# Calculated Fermi velocity and net spin moment per atom for crystals that contain manganese

The table lists Fermi velocity and net spin moment per atom for 6 crystals that contain manganese, all calculated at the r2SCAN level with the unnamed plane-wave code. Geometries come from an earlier relaxation with PBEsol.

\begin{tabular}{lrrr}
\hline
crystal & structure & mean Fermi velocity (×10⁵ m/s) & net moment per atom (μB) \\
\hline
LiMnPd2 & Heusler & 9.15 & 1.150 \\
MnTe & rock salt & 6.50 & 2.385 \\
MnCo2Si & Heusler & 5.79 & 1.250 \\
MnNi3 & Cu3Au type & 4.64 & 1.372 \\
MnFeNiPt & P4mm & 4.63 & 1.960 \\
Mn3Ga & Fm-3m & 2.88 & 0.001 \\
\hline
\end{tabular}

The net spin moment per atom and the Fermi velocity do not follow each other in any clear way here.